Table of elastic constant C13, elastic constant C44 and formation energy for crystals of four elements

These are my MACE-MPA-0 results from MACE 0.3.16 for 15 crystals of four elements, listing the elastic constant C13, elastic constant C44 and formation energy of each.

| crystal | C13 (GPa) | C44 (GPa) | formation energy (eV/atom) |
|---|---|---|---|
| La2TiPbO6 (R-3) | 44.5 | 30.3 | −2.96 |
| Fe2Co2NiPt (P4mm) | 189.9 | 128.5 | −0.03 |
| Al4Ni3Cu3Ag2 (P3m1) | 80.8 | 33.7 | −0.24 |
| HfRuPb2O6 (P4/mmm) | 116.3 | 60.6 | −1.89 |
| ScAl5Ag6O12 (P-31m) | 63.0 | 30.1 | −2.13 |
| NbVCN (P3m1) | 200.8 | 79.6 | −0.53 |
| HfTaNb2C4 (P-6m2) | 140.5 | 108.7 | −0.50 |
| LaYTi2O6 (P-3m1) | 127.6 | 67.9 | −3.28 |
| Zr2HfCN2 (I4/mmm) | 127.1 | 144.8 | −1.55 |
| Ca2ZrTaO6 (P4/mmm) | 85.8 | 39.8 | −3.07 |
| ZrFeBC (P4mm) | 115.2 | 14.7 | −0.36 |
| Ti4AlInP2 (P-6m2) | 91.4 | 89.8 | −0.69 |
| YSc2Al2As5 (R3m) | 54.4 | 32.1 | −0.84 |
| ZrZn4Sb2P2 (P4/mmm) | 55.2 | 18.6 | −0.19 |
| GaCuSi2O6 (R3) | 95.8 | 12.1 | −2.08 |

In this set, the formation energy and the elastic constant C13 don't seem to be connected in any obvious way. I should add that a calculation like this does not show whether all of these crystals can be made, and some exist only on paper.